The following table covers 14 films that contain tin and gives their ionisation energy, electron affinity, surface energy and band gap as calculated with PBE in Quantum ESPRESSO.

```
crystal	crystal structure	film	ionisation energy (eV)	electron affinity (eV)	surface energy (J/m²)	band gap (eV)
SrSnN2(100)	P4/nmm	4.0 Å	3.488	3.0	0.69	0.5
SnTe(001)	rock salt	16.0 Å	4.174	3.9	0.16	0.3
SnPb2SeS2(11-20)	P3m1	4.3 Å	4.632	3.2	0.14	1.4
GeSnSe2(110)	Cmc2_1	12.5 Å	4.636	3.7	0.17	0.9
Ge2SnTe2Se(010)	Cm	4.2 Å	4.646	3.9	0.13	0.7
SnS(010)	Pnma	4.0 Å	5.080	3.8	0.23	1.3
CdSnP2(11-20)	R3m	4.2 Å	5.527	4.2	0.37	1.3
ScSnSe2I(100)	I-4m2	4.5 Å	5.725	4.1	0.17	1.6
CaSnO3(001)	Pnma	8.4 Å	6.065	4.7	1.13	1.3
CdSnS3(11-20)	R-3	9.9 Å	6.407	5.2	0.26	1.2
Rb2SnF6(10-10)	P-3m1	16.1 Å	7.401	2.1	0.16	5.3
SnSiO4(100)	I-4	5.3 Å	7.692	5.2	0.58	2.5
HfSnO4(100)	P-42_1m	7.3 Å	7.745	5.5	1.18	2.3
GeSnO4(100)	P-42_1m	9.3 Å	7.902	6.4	0.85	1.5
```

In general, where the electron affinity is larger, the ionisation energy is higher too. SnTe(001) and Rb2SnF6(10-10) go the other way. SnTe(001) has the larger electron affinity, 3.9 eV against 2.1 eV, and still its ionisation energy is lower, 4.174 eV against 7.401 eV. GeSnO4(100) tops the table in electron affinity with 6.4 eV. Rb2SnF6(10-10) sits at the bottom with 2.1 eV. The 4 crystals that contain oxygen have a mean electron affinity of 5.5 eV, the others 3.7 eV.